# Mean nearest-neighbour distance and work function of films with (001) faces

Below you find the mean nearest-neighbour distance and work function of 9 films with (001) faces. None of these values were measured. They were calculated with r2SCAN in the unnamed code.

| crystal | crystal structure | film | mean nearest-neighbour distance (Å) | work function (eV) |
|---|---|---|---|---|
| NiGe(001) | – | 9 Å, Ge at the surface | 2.33 | 4.618 |
| TiNiCu2(001) | – | 12 Å, Ni at the surface | 2.43 | 4.545 |
| Ni(001) | fcc | 15.8 Å | 2.44 | 4.954 |
| Al2Cu2Pt(001) | C2/m | 8.9 Å | 2.46 | 3.752 |
| AlCu(001) | – | 13 Å, Cu at the surface | 2.47 | 4.616 |
| Cu(001) | fcc | 19.6 Å | 2.51 | 4.540 |
| AuSn4(001) | Ccce | 6.5 Å | 2.70 | 4.166 |
| Al(001) | fcc | 22.1 Å | 2.81 | 4.351 |
| La(001) | fcc | 10.3 Å | 3.63 | 2.669 |

Now compare the work function with the mean nearest-neighbour distance. Crystals with a larger work function mostly have a smaller mean nearest-neighbour distance. This is a tendency, not a strict rule. Not every crystal follows this trend. Compare Cu(001) with Al2Cu2Pt(001). Cu(001) has the larger work function of the two, 4.540 eV against 3.752 eV. Yet its mean nearest-neighbour distance is larger, 2.51 Å against 2.46 Å. The work function is largest for Ni(001). Its value is 4.954 eV. The work function is smallest for La(001). Its value is 2.669 eV.